Results for crystals that contain tin, net spin moments per atom

Calculated net spin moments per atom are given for 10 crystals that contain tin. The calculations were done with r2SCAN in VASP 6.6.1. A separate method, PBEsol, was used earlier to relax the structures. The column of mean atomic mass comes from the formula, not from the calculations.

```
crystal             net moment per atom (μB)  mean atomic mass (u)
Mn2SnS4 (Cmmm)                          0.00                    51
LaYRu6Sn4 (P6/mmm)                      0.26                   109
InNi9Sn2 (P-6m2)                        0.33                    73
Cr3SnO8 (C2/m)                          0.50                    34
FeCoSn2 (P6/mmm)                        0.51                    88
Co4GeSn (Pmc2_1)                        0.59                    71
Fe2RuSn3 (Imma)                         0.82                    95
MnSnO3 (R-3)                            1.00                    44
MgMn6Sn6 (P6/mmm)                       1.28                    82
Fe3Sn (P6_3/mmc)                        1.89                    72
```

The net spin moment per atom ranges from 0.00 μB for Mn2SnS4 to 1.89 μB for Fe3Sn. No clear tendency links the mean atomic mass to the net spin moment per atom in these data. The crystals that contain iron number 3. A mean net spin moment per atom of 1.07 μB is found for them, against 0.57 μB for the rest.